## Mean nearest-neighbour distance, minimum optical phonon frequency and maximum zone-centre phonon frequency without LO shift of crystals of two elements

Listed below are 13 crystals of two elements with their mean nearest-neighbour distance, minimum optical phonon frequency and maximum zone-centre phonon frequency without LO shift, each worked out in MACE with MACE-MPA-0.

```json
[
  {"crystal": "SnC7 (Cm)", "mean nearest-neighbour distance (Å)": 1.5378, "min. optical phonon at Γ (cm⁻¹)": 84.6, "max. phonon at Γ, no LO shift (cm⁻¹)": 1272.37},
  {"crystal": "RuB2 (Pmmn)", "mean nearest-neighbour distance (Å)": 1.9060, "min. optical phonon at Γ (cm⁻¹)": 148.4, "max. phonon at Γ, no LO shift (cm⁻¹)": 687.94},
  {"crystal": "Mo6C5 (C2/m)", "mean nearest-neighbour distance (Å)": 2.0429, "min. optical phonon at Γ (cm⁻¹)": 105.1, "max. phonon at Γ, no LO shift (cm⁻¹)": 707.91},
  {"crystal": "W2C (CdI2 type)", "mean nearest-neighbour distance (Å)": 2.1287, "min. optical phonon at Γ (cm⁻¹)": 81.0, "max. phonon at Γ, no LO shift (cm⁻¹)": 483.50},
  {"crystal": "Al4Ge (R-3m)", "mean nearest-neighbour distance (Å)": 2.4778, "min. optical phonon at Γ (cm⁻¹)": -42.9, "max. phonon at Γ, no LO shift (cm⁻¹)": 354.38},
  {"crystal": "NiRu2 (C2/m)", "mean nearest-neighbour distance (Å)": 2.5569, "min. optical phonon at Γ (cm⁻¹)": 118.7, "max. phonon at Γ, no LO shift (cm⁻¹)": 210.24},
  {"crystal": "InAs (wurtzite)", "mean nearest-neighbour distance (Å)": 2.6822, "min. optical phonon at Γ (cm⁻¹)": 46.9, "max. phonon at Γ, no LO shift (cm⁻¹)": 206.07},
  {"crystal": "TaPd5 (F-43m)", "mean nearest-neighbour distance (Å)": 2.7338, "min. optical phonon at Γ (cm⁻¹)": -73.7, "max. phonon at Γ, no LO shift (cm⁻¹)": 334.70},
  {"crystal": "TaW2 (Fmmm)", "mean nearest-neighbour distance (Å)": 2.7540, "min. optical phonon at Γ (cm⁻¹)": 116.0, "max. phonon at Γ, no LO shift (cm⁻¹)": 183.75},
  {"crystal": "Hf3Al5 (Pmmm)", "mean nearest-neighbour distance (Å)": 2.8554, "min. optical phonon at Γ (cm⁻¹)": 98.4, "max. phonon at Γ, no LO shift (cm⁻¹)": 323.12},
  {"crystal": "Au3Bi (Fm-3m)", "mean nearest-neighbour distance (Å)": 3.0102, "min. optical phonon at Γ (cm⁻¹)": 58.6, "max. phonon at Γ, no LO shift (cm⁻¹)": 78.56},
  {"crystal": "YTe (WC type)", "mean nearest-neighbour distance (Å)": 3.1073, "min. optical phonon at Γ (cm⁻¹)": 135.2, "max. phonon at Γ, no LO shift (cm⁻¹)": 145.39},
  {"crystal": "AgPb3 (Cu3Au type)", "mean nearest-neighbour distance (Å)": 3.4214, "min. optical phonon at Γ (cm⁻¹)": 31.9, "max. phonon at Γ, no LO shift (cm⁻¹)": 66.97}
]
```

No crystal here goes above the mean nearest-neighbour distance of AgPb3, which is 3.4214 Å, or below that of SnC7, which is 1.5378 Å. On the whole, crystals with a larger mean nearest-neighbour distance have a lower maximum zone-centre phonon frequency without LO shift, though not every pair follows this. Not all crystals follow this pattern. The mean nearest-neighbour distance is larger for TaPd5 (2.7338 Å) than for NiRu2 (2.5569 Å), whereas the maximum zone-centre phonon frequency without LO shift of TaPd5 (334.70 cm⁻¹) is higher than that of NiRu2 (210.24 cm⁻¹). In this table a negative phonon frequency stands for an imaginary one, which means the structure is not stable in this form.